# Effective electron mass and Poisson's ratio computed for a set of crystals of four elements

For 8 crystals of four elements, the effective electron mass and Poisson's ratio were calculated with PBE in VASP 6.6.1 and are given in the table.

```
crystal,electron mass (mₑ),Poisson's ratio
Al2GaInN4 (P-4m2),0.20,0.269
LaSc2AlN4 (P2/m),0.27,0.267
ScGa2InO6 (R3),0.29,0.319
BaCa2AsP (P4mm),0.31,0.350
AlInB2N4 (Pm),0.32,0.320
NaSiGeN3 (Cm),0.37,0.250
MgZnSi2O6 (R3),0.37,0.281
CsRbPtCl6 (F-43m),0.94,0.271
```

The table shows no clear relation between the effective electron mass and the Poisson's ratio.

These results do not establish that every crystal listed can be synthesised. Some of the crystals are known only from calculations.